# Table of band gap and effective hole mass for sheets that contain hafnium

This report covers 6 sheets that contain hafnium. For each of them I calculated the band gap and effective hole mass with PBE in CP2K, and the table gives the values. I did not relax the structures in this step. They come from an earlier relaxation with PBE+D3(BJ).

```
crystal             form  band gap (eV)  hole mass (mₑ)
HfPt2S6         2 layers           1.00           2.657
Hf2SnSe3S3      2 layers           0.39           0.226
HfSn2Se6        2 layers           0.32           0.272
ZrHf2S6         2 layers           1.11           0.259
ZrHf3Se4S4  single layer           0.65           0.205
ZrHf3Se7S       2 layers           0.44           0.188
```

I looked for a trend between band gap and effective hole mass but found none that is clear in these data.